The table listed the density and elastic constant C11 of 8 crystals of space group R3m, calculated with SevenNet-0+D3(BJ) in SevenNet.

| crystal | density (g/cm³) | C11 (GPa) |
|---|---|---|
| In2Sb2Te5Se | 6.62 | 57.54 |
| MgCdTe2 | 4.81 | 53.56 |
| MgCdSe2 | 4.49 | 76.26 |
| GaInS2 | 4.38 | 85.04 |
| Al2GaIn4P7 | 4.11 | 110.43 |
| Zn2PI | 4.66 | 63.69 |
| SiPbAs2 | 5.97 | 35.48 |
| MgCdS2 | 3.52 | 87.77 |

A higher density mostly went together with a lower elastic constant C11. Not every crystal followed this tendency. In2Sb2Te5Se, with a density of 6.62 g/cm³, had a higher density than MgCdTe2 (4.81 g/cm³), yet its elastic constant C11 of 57.54 GPa was higher than the 53.56 GPa of MgCdTe2. The elastic constant C11 ranged from 35.48 GPa for SiPbAs2 to 110.43 GPa for Al2GaIn4P7.